The table below lists the Young's modulus, volume per atom and longitudinal speed of sound of 10 crystals with the cubic perovskite structure that contain oxygen, all calculated with PBEsol in VASP 6.6.1.

```
crystal  Young's modulus (GPa)  volume per atom (Å³)  longitudinal speed of sound (km/s)
BaZrO3                     246                 14.63                                6.85
ScInO3                     111                 12.91                                6.01
BaFeO3                     244                 11.90                                6.49
LaCuO3                     238                 11.15                                6.51
SrVO3                      299                 11.11                                8.03
SrGeO3                     309                 11.04                                7.46
MgTiO3                     237                 10.99                                9.32
SrMnO3                     287                 10.89                                7.64
LaAlO3                     345                 10.73                                7.74
AlGaO3                     192                  9.61                                7.49
```

Among these crystals, BaZrO3 has the largest volume per atom (14.63 Å³). The smallest value, 9.61 Å³, is found for AlGaO3. One trend stands out: when the longitudinal speed of sound is higher, the volume per atom is in most cases smaller. Looking closely, SrVO3 and AlGaO3 do not fit the pattern. The longitudinal speed of sound is 8.03 km/s for SrVO3 and 7.49 km/s for AlGaO3, while the volume per atom is 11.11 Å³ for SrVO3 and 9.61 Å³ for AlGaO3, so the volume per atom of SrVO3 is larger. Likewise, comparing BaZrO3 and BaFeO3 shows that the tendency does not always hold. The longitudinal speed of sound is higher for BaZrO3 (6.85 km/s) than for BaFeO3 (6.49 km/s), but the volume per atom is larger for BaZrO3 (14.63 Å³) than for BaFeO3 (11.90 Å³).